Comparison of films that contain silicon by work function and density of states near the Fermi level

Below are 6 films that contain silicon with their work function and density of states near the Fermi level, each calculated in the unnamed code using HISS. Structure relaxation precedes these calculations and uses r2SCAN.

| crystal | crystal structure | film | work function (eV) | DOS within 0.2 eV of the Fermi level (states/eV per atom) |
|---|---|---|---|---|
| VSi2(11-20) | P6_222 | 5.3 Å | 4.39 | 0.271 |
| TiRu2Si(110) | Heusler | 6.3 Å | 4.37 | 0.296 |
| Hf2Si(100) | I4/mcm | 9.8 Å | 2.77 | 0.468 |
| FeSi(110) | CsCl type | 13.5 Å | 4.80 | 0.166 |
| Zr3Ti3SiGe2(10-10) | P-62m | 18.2 Å | 3.47 | 0.459 |
| NbWSi2C4(11-20) | P3m1 | 6.3 Å | 4.36 | 0.136 |

Sorting by work function roughly reverses the order by density of states near the Fermi level: the larger the work function, the lower the density of states near the Fermi level, on the whole. Exceptions exist, among them VSi2(11-20) and NbWSi2C4(11-20). The work function of VSi2(11-20) is larger (4.39 eV versus 4.36 eV), while its density of states near the Fermi level is higher (0.271 states/eV per atom versus 0.136 states/eV per atom). Of all entries, FeSi(110) has the largest work function, 4.80 eV, and Hf2Si(100) the smallest, 2.77 eV. The crystals TiRu2Si(110) and NbWSi2C4(11-20) have nearly the same work function, 4.37 eV and 4.36 eV, but clearly different densities of states near the Fermi level, 0.296 states/eV per atom and 0.136 states/eV per atom.